Point defects in crystals that contain oxygen: gap between filled and empty levels and change in volume per atom

We calculated the gap between filled and empty levels and change in volume per atom of 6 point defects in crystals that contain oxygen. The method was SCAN+rVV10, and the program was VASP.

| crystal | crystal structure | defect | gap between filled and empty levels (eV) | change in volume (%) |
|---|---|---|---|---|
| Pb3O4 | Pbam | Al-doped, cell of 28 atoms | 0.00 | -4.91 |
| SrBi2O4 | C2/m | Cd-doped, cell of 28 atoms | 0.84 | -1.70 |
| AlAgO2 | P6_3/mmc | 25% S | 0.00 | 15.80 |
| MgMoO4 | P2/c | In-doped, cell of 24 atoms | 0.13 | 2.85 |
| SnO2 | P4_2/mnm | Ge-doped, cell of 24 atoms | 0.08 | 6.32 |
| WO3 | P6/mmm | 11.1% Ag | 0.00 | -0.07 |

No clear trend links the gap between filled and empty levels to the change in volume per atom here.